### Computed density and formation energy of crystals of space group Pmm2

Below are the density and formation energy of 7 crystals of space group Pmm2. All values were calculated at the rev-vdW-DF2 level with CP2K 2026.2.

| crystal | density (g/cm³) | formation energy (eV/atom) |
|---|---|---|
| Ta5WN6 | 15.3 | -1.30 |
| V2ReWS8 | 5.8 | -1.01 |
| ZrWS2 | 8.8 | -0.93 |
| Hf2WMoSe8 | 7.7 | -0.80 |
| ZrW3Se8 | 8.0 | -0.64 |
| WMo3Se8 | 7.3 | -0.63 |
| Ag6SnSb | 9.4 | 0.03 |

The formation energy ranges from -1.30 eV/atom for Ta5WN6 to 0.03 eV/atom for Ag6SnSb. I see no clear relation between the density and the formation energy in this table.